**Table of ionisation energy, mean nearest-neighbour distance and band gap for films that contain phosphorus**

VASP was used to calculate ionisation energy, mean nearest-neighbour distance and band gap at the PBE level for 8 films that contain phosphorus, and the table reports the values obtained.

\begin{tabular}{lrrrrr}
\hline
crystal & crystal structure & film & ionisation energy (eV) & mean nearest-neighbour distance (Å) & band gap (eV) \\
\hline
AlInSbP(11-20) & R3m & 8.5 Å & 4.91 & 2.5245 & 0.9 \\
Li5Zn7In2P7(110) & – & 14 Å, In at the surface & 3.88 & 2.4928 & 0.8 \\
Ga3Sb2P(100) & I-4m2 & 4.2 Å & 4.70 & 2.4908 & 0.6 \\
Mg2PBr(11-20) & R3m & 12.7 Å & 5.10 & 2.4816 & 1.0 \\
Al6As5P(010) & Cm & 18.1 Å & 5.36 & 2.4334 & 1.0 \\
Al2GaP3(010) & Imm2 & 11.7 Å & 5.55 & 2.3600 & 1.3 \\
GaBPN(11-20) & R3m & 4.8 Å & 5.23 & 1.7016 & 0.5 \\
B2PN(11-20) & P3m1 & 4.3 Å & 5.41 & 1.6012 & 0.2 \\
\hline
\end{tabular}

On the whole, ionisation energy decreases as mean nearest-neighbour distance increases. Entries with a larger mean nearest-neighbour distance mostly show a lower ionisation energy. Compare AlInSbP(11-20) (mean nearest-neighbour distance 2.5245 Å, ionisation energy 4.91 eV) with Li5Zn7In2P7(110) (mean nearest-neighbour distance 2.4928 Å, ionisation energy 3.88 eV). Here the crystal with the larger mean nearest-neighbour distance has the higher ionisation energy.

The largest mean nearest-neighbour distance in the table belongs to AlInSbP(11-20) (2.5245 Å), the smallest to B2PN(11-20) (1.6012 Å). A close match in mean nearest-neighbour distance between Li5Zn7In2P7(110) and Mg2PBr(11-20) (2.4928 Å, 2.4816 Å) is accompanied by a clear difference in ionisation energy (3.88 eV, 5.10 eV).